### A survey of crystals that contain zinc by calculated minimum optical phonon frequency and effective electron mass

The table below collects the calculated minimum optical phonon frequency and effective electron mass of 7 crystals that contain zinc, obtained with PBE in ABINIT 10.8.3.

| crystal | structure | min. optical phonon at Γ (cm⁻¹) | electron mass (mₑ) |
|---|---|---|---|
| Mg3ZnO4 | Cmmm | 147 | 0.297 |
| MgZn2SeS2 | P3m1 | 55 | 0.162 |
| ZnPbS2 | P-4m2 | 51 | 0.355 |
| ZnSiN2 | P3m1 | 164 | 0.220 |
| ZnHgS2 | P3m1 | 38 | 0.063 |
| NaZnF3 | cubic perovskite | −86 | 0.463 |
| Zn3Te2S | I-4m2 | 43 | 0.097 |

Here the effective electron mass and the minimum optical phonon frequency appear to vary independently of each other. Between NaZnF3 and ZnSiN2 lies the full spread in minimum optical phonon frequency, from −86 cm⁻¹ to 164 cm⁻¹. By convention, an imaginary phonon frequency is reported here as a negative number. Any such entry in the table means that the structure, as given, is not stable.